The minimum direct gaps shown here for 8 crystals of space group P6_222 were obtained by calculation, with HSE06@PBE as the method and GPAW as the program. The structures used here were not relaxed with the same method. They had been relaxed earlier with r2SCAN. The mean atomic mass comes straight from the formula and is not an outcome of the calculations.

```
crystal,mean atomic mass (u),minimum direct gap (eV)
SiSe2,62.01,1.78
SiO2,20.03,7.73
CdF2,50.14,5.79
CO2,14.67,8.80
SnO2,50.24,3.76
SiS2,30.74,3.02
GeO2,34.88,5.25
BeF2,15.67,10.47
```

- If we compare the mean atomic mass with the minimum direct gap, the one generally rises as the other falls, though not in every case.
- The tendency does not always hold. For CdF2 the mean atomic mass is 50.14 u, for SiS2 it is 30.74 u. The minimum direct gap of CdF2 is 5.79 eV, which is larger than the 3.02 eV of SiS2.
- The mean minimum direct gap is 4.18 eV for the 3 crystals that contain silicon and 6.81 eV for all the others.
- Consider the series CO2 8.80 eV, SiO2 7.73 eV, GeO2 5.25 eV, SnO2 3.76 eV. Only one element changes, moving down its group, and each step brings a smaller value of the minimum direct gap.